## A table of change in volume per atom, distance to the site's neighbours and density of states near the Fermi level for vanadium-doped crystals

The table below lists the change in volume per atom, distance to the site's neighbours and density of states near the Fermi level of 11 vanadium-doped crystals, all calculated with PBE in the unnamed plane-wave code.

```
crystal     crystal structure                     defect  change in volume (%)  mean distance to neighbours (Å)  DOS within 0.4 eV of the Fermi level (states/eV per atom)
ReMoO6                   P4mm  V-doped, cell of 32 atoms                 0.179                           1.9198                                                        0.2
TaNb3C3                   R3m  V-doped, cell of 28 atoms                −1.022                           2.0278                                                        0.4
Ta2NbC3                 P-3m1  V-doped, cell of 24 atoms                −1.405                           2.2016                                                        0.4
ZrHf3C4                  Pmmm  V-doped, cell of 32 atoms                −1.917                           2.2485                                                        0.2
Hf5NbCN5                 P3m1  V-doped, cell of 36 atoms                −1.065                           2.2645                                                        0.3
HfTi7Si8                   Pm  V-doped, cell of 32 atoms                −0.738                           2.6027                                                        0.4
HfW2              cubic Laves  V-doped, cell of 24 atoms                −0.739                           2.6590                                                        0.5
HfTiSi2                Pmc2_1  V-doped, cell of 32 atoms                −0.626                           2.6660                                                        0.4
TaNbCoRu5                Immm  V-doped, cell of 32 atoms                −0.857                           2.6684                                                        1.1
Ta2NbGe6                 C222  V-doped, cell of 36 atoms                −0.720                           2.7689                                                        0.4
Ti3TaSi3Ge               Pmm2  V-doped, cell of 32 atoms                −0.647                           2.7988                                                        0.6
```

Looking down the column, V-doped Ti3TaSi3Ge has the largest distance to the site's neighbours in the table (2.7988 Å), while V-doped ReMoO6 has the smallest (1.9198 Å). As a general pattern, the distance to the site's neighbours tends to be larger where the density of states near the Fermi level is higher. Some crystals may not follow it.

Not every pair follows it. Compare V-doped TaNb3C3 and V-doped Hf5NbCN5: the density of states near the Fermi level of V-doped TaNb3C3 is 0.4 states/eV per atom, that of V-doped Hf5NbCN5 is 0.3 states/eV per atom, but for the distance to the site's neighbours we find 2.0278 Å for V-doped TaNb3C3 and 2.2645 Å for V-doped Hf5NbCN5, so the distance to the site's neighbours of V-doped TaNb3C3 is smaller. On average, the distance to the site's neighbours is 2.1856 Å for the 4 crystals that contain carbon and 2.5834 Å for the remaining ones.